Worked example: net spin moment per atom and Young's modulus of crystals of the Cu3Au type

Here we look at 9 crystals of the Cu3Au type. For each one, the net spin moment per atom and Young's modulus were calculated with r2SCAN, using VASP.

\begin{tabular}{lrr}
\hline
crystal & net moment per atom (μB) & Young's modulus (GPa) \\
\hline
AlNi3 & 0.2 & 256.9 \\
FePt3 & 1.2 & 237.7 \\
MnNi3 & 1.4 & 249.2 \\
AlFe3 & 1.8 & 120.4 \\
FeCo3 & 2.0 & 185.2 \\
Fe3Ge & 2.0 & 190.1 \\
Co3Ni & 1.6 & 238.6 \\
Fe3As & 2.1 & 177.7 \\
Mn3Si & 2.2 & 190.4 \\
\hline
\end{tabular}

The Young's modulus and the net spin moment per atom tend to move in opposite directions in this table, although not without exception. Compared with AlFe3, Mn3Si has the higher Young's modulus (190.4 GPa against 120.4 GPa), yet its net spin moment per atom of 2.2 μB is larger than the 1.8 μB of AlFe3.

The net spin moment per atom ranges from 0.2 μB for AlNi3 up to 2.2 μB for Mn3Si. If we pick out the 3 crystals that contain nickel, their average net spin moment per atom is 1.1 μB. For the others, it is 1.9 μB.